Here we report the gap between filled and empty levels and distance to the site's neighbours for 12 point defects in crystals that contain calcium, all calculated with HSE06 using the unnamed code.

| crystal | crystal structure | defect | gap between filled and empty levels (eV) | mean distance to neighbours (Å) |
|---|---|---|---|---|
| Ca2SnO4 | Pbam | Au-doped, cell of 28 atoms | 1.61 | 2.14 |
| Ca3SiO | Imma | 12.5% S | 0.80 | 2.59 |
| CaTa4O11 | P6_322 | Se-doped, cell of 32 atoms | 3.12 | 2.59 |
| CaGe2O5 | Pbam | P-doped, cell of 32 atoms | 1.78 | 2.22 |
| CaF2 | fluorite | 12.5% Ba | 9.01 | 2.57 |
| Ca2Nb2O7 | Fd-3m | Na-doped, cell of 44 atoms | 1.04 | 2.35 |
| CaTiO3 | Pnma | P-doped, cell of 40 atoms | 1.44 | 2.32 |
| Ca2Ga2O5 | Ima2 | P-doped, cell of 36 atoms | 1.81 | 2.34 |
| Ca2Sn3O8 | C2/m | Ga-doped, cell of 26 atoms | 0.42 | 1.99 |
| BaSrCa2Sb2O | I4mm | As-doped, cell of 35 atoms | 0.00 | 2.76 |
| Ca2NiN2 | I4/mmm | O-doped, cell of 30 atoms | 2.04 | 1.87 |
| Ca2PtO4 | Pbam | S-doped, cell of 28 atoms | 2.55 | 2.27 |

Across these crystals, the distance to the site's neighbours and the gap between filled and empty levels do not relate in any obvious pattern. The distance to the site's neighbours hardly separates Ca3SiO with 12.5% S (2.59 Å) from CaF2 with 12.5% Ba (2.57 Å), yet their gaps between filled and empty levels differ clearly, at 0.80 eV and 9.01 eV. The table's largest distance to the site's neighbours belongs to As-doped BaSrCa2Sb2O (2.76 Å), its smallest to O-doped Ca2NiN2 (1.87 Å).